# A comparison of minimum optical phonon frequency and formation energy across crystals that contain silver

The following table lists 14 crystals that contain silver together with their minimum optical phonon frequency and formation energy, values that were obtained from MACE-MPA-0 calculations carried out in MACE.

| crystal | min. optical phonon at Γ (cm⁻¹) | formation energy (eV/atom) |
|---|---|---|
| Ag3Pd (Cu3Au type) | 106.7 | −0.06 |
| CoAg2Sn (Heusler) | 96.3 | 0.34 |
| TiAlNiAg (P4mm) | 93.9 | −0.29 |
| AgRu (R-3m) | 89.1 | 0.54 |
| InCuAgPd3 (P3m1) | 73.6 | −0.28 |
| Ag2AuSn (F-43m) | 72.4 | −0.04 |
| CoCuAg (P2_1/m) | 70.0 | 0.27 |
| Ag2O (antifluorite) | 52.5 | 0.03 |
| Y4CdAgHg2 (R-3m) | 47.4 | −0.43 |
| AgGaS2 (I-42d) | 42.0 | −0.53 |
| SrAg4SnO4 (C2) | 40.6 | −0.99 |
| AgSbS2 (R-3m) | 38.4 | −0.15 |
| MgInAgSe3 (Cm) | 33.4 | −0.69 |
| Na5Ag3O4 (I4/mmm) | 28.2 | −0.93 |

Looking across the table, the formation energy is mostly higher where the minimum optical phonon frequency is higher, even if this does not hold for every pair of crystals. An exception can be seen in TiAlNiAg compared with Ag2O, since TiAlNiAg has a higher minimum optical phonon frequency (93.9 cm⁻¹ as opposed to 52.5 cm⁻¹) but a lower formation energy (−0.29 eV/atom as opposed to 0.03 eV/atom). The highest formation energy in the table is found for AgRu, namely 0.54 eV/atom, and the lowest for SrAg4SnO4, namely −0.99 eV/atom.